None of the numbers below were measured. The volumes per atom of these 10 crystals of space group P4/mmm that contain oxygen were calculated with PBEsol in GPAW. The mean atomic mass is not a calculated result. It follows directly from each crystal's formula.

| crystal | volume per atom (Å³) | mean atomic mass (u) |
|---|---|---|
| Cd2SO | 16.38 | 68.22 |
| YBi2ClO4 | 16.26 | 75.79 |
| BaGeSO2 | 15.64 | 54.80 |
| Ba2YTaO6 | 15.02 | 64.05 |
| Ba2HfPbO6 | 15.00 | 75.63 |
| NaAgO | 14.57 | 48.95 |
| ScTaCd2O6 | 12.73 | 54.67 |
| La2ScTiO6 | 12.51 | 46.66 |
| La2TiZnO6 | 12.02 | 48.71 |
| TaAlGe2O6 | 11.45 | 44.92 |

Cd2SO has the largest volume per atom in the table, at 16.38 Å³, and TaAlGe2O6 the smallest, at 11.45 Å³. Look down the table and a trend appears: crystals whose mean atomic mass is higher usually have a volume per atom that is larger. Compare Ba2HfPbO6 with BaGeSO2. Ba2HfPbO6 has a higher mean atomic mass, 75.63 u against 54.80 u, and still its volume per atom, at 15.00 Å³, is smaller than that of BaGeSO2, at 15.64 Å³. The 3 crystals that contain tantalum have a mean volume per atom of 13.07 Å³, compared with 14.63 Å³ for the rest.